In the table that follows, each of 8 crystals that contain vanadium is listed with its bulk modulus and Young's modulus, as calculated in MACE with MACE-MPA-0.

```
crystal     structure  bulk modulus (GPa)  Young's modulus (GPa)
ZrV              Cmmm                95.1                  63.07
TiV3Co8Sn4      Pm-3m               177.8                  76.62
V2CrO6          I-42m               144.1                  83.12
Li4VSbO6           C2                92.0                 122.91
HfVAlC          P-6m2               159.2                 248.74
V2SiSnO8         Imm2               224.7                 264.27
VSi2           P6_222               224.8                 365.71
VWSi4            F222               245.2                 400.56
```

The bulk modulus ranges from 92.0 GPa for Li4VSbO6 up to 245.2 GPa for VWSi4. Broadly speaking, the crystals with a higher bulk modulus are also those with a higher Young's modulus, though the link is a tendency rather than a rule. One exception is TiV3Co8Sn4 compared with Li4VSbO6. Its bulk modulus of 177.8 GPa exceeds the 92.0 GPa of Li4VSbO6, while its Young's modulus of 76.62 GPa is lower than the 122.91 GPa of Li4VSbO6. If we split the table, the 3 crystals that contain silicon come to a mean bulk modulus of 231.6 GPa, and the remaining ones to 133.6 GPa.